Calculated maximum zone-centre phonon frequency without LO shift, lattice parameter a, formation energy and minimum optical phonon frequency for crystals of space group P2

Using SevenNet 0.13.0 at the SevenNet-l3i5+D3(BJ) level, we computed the maximum zone-centre phonon frequency without LO shift, lattice parameter a, formation energy and minimum optical phonon frequency of 11 crystals of space group P2. The table collects these results.

```
crystal,"max. phonon at Γ, no LO shift (cm⁻¹)",a (Å),formation energy (eV/atom),min. optical phonon at Γ (cm⁻¹)
LaYTa2O8,785.2,5.2235,-3.29,106
SnSiO4,1027.9,5.7892,-2.09,62
LaScTa2O8,792.4,5.1068,-3.22,53
HfTiF8,755.6,4.9451,-3.53,52
HfTiCl8,416.2,6.0513,-1.81,44
ScTaCl8,405.9,6.1635,-1.72,43
ScNbCl8,406.1,6.1626,-1.64,43
ScVCl8,410.5,5.9971,-1.49,42
TiSiO4,1067.2,5.7496,-2.87,31
HfTiI8,248.9,6.8771,-1.14,26
HfTiBr8,323.8,6.4159,-1.51,26
```

- Compare the lattice parameter a with the formation energy: where one is larger, the other is usually higher too.
- ScTaCl8 and ScVCl8 go against this. The lattice parameter a is larger for ScTaCl8 (6.1635 Å) than for ScVCl8 (5.9971 Å), whereas the formation energy of ScTaCl8, −1.72 eV/atom, is lower than that of ScVCl8, −1.49 eV/atom.
- No crystal in the table exceeds HfTiI8 in formation energy (−1.14 eV/atom), and none falls below HfTiF8 (−3.53 eV/atom).
- If we take only the 4 crystals that contain oxygen, we find a mean formation energy of −2.87 eV/atom, compared with −1.83 eV/atom for all others.
- Along ScVCl8 −1.49 eV/atom, ScNbCl8 −1.64 eV/atom, ScTaCl8 −1.72 eV/atom, where a single element is replaced by the next one down its group, the formation energy decreases steadily.